Here we collect minimum optical phonon frequency, volume per atom and maximum zone-centre phonon frequency without LO shift of 10 crystals of space group Cmcm that contain nickel, each value calculated with MACE-MPA-0 using MACE 0.3.16.

| crystal | min. optical phonon at Γ (cm⁻¹) | volume per atom (Å³) | max. phonon at Γ, no LO shift (cm⁻¹) |
|---|---|---|---|
| VNiO3 | 71.6 | 14.3 | 940.2 |
| CoNi2B3 | 129.6 | 7.9 | 725.7 |
| Fe2NiB3 | 145.5 | 7.8 | 696.8 |
| NiB | 195.4 | 7.9 | 694.1 |
| CaNiO2 | -119.7 | 13.1 | 544.2 |
| AlNi | 65.1 | 12.4 | 384.7 |
| Al2CoNi | 130.5 | 11.8 | 347.6 |
| AlNiRu | 78.3 | 12.9 | 336.7 |
| NiP | 90.8 | 12.2 | 256.2 |
| NiCu2Sn | 71.6 | 13.8 | 205.8 |

- We see a general tendency for a higher minimum optical phonon frequency to go with a smaller volume per atom.
- Compare VNiO3 with CaNiO2: the minimum optical phonon frequency of VNiO3 is higher (71.6 cm⁻¹ against -119.7 cm⁻¹), and still its volume per atom is larger, at 14.3 Å³ against 13.1 Å³.
- The 3 crystals that contain boron have a mean volume per atom of 7.9 Å³. The others average 12.9 Å³.
- CoNi2B3 and Al2CoNi have nearly the same minimum optical phonon frequency (129.6 cm⁻¹ and 130.5 cm⁻¹), but their volume per atom differs clearly: 7.9 Å³ against 11.8 Å³.

Reading the table: negative frequencies are imaginary ones, and they show that this form of the structure is not stable.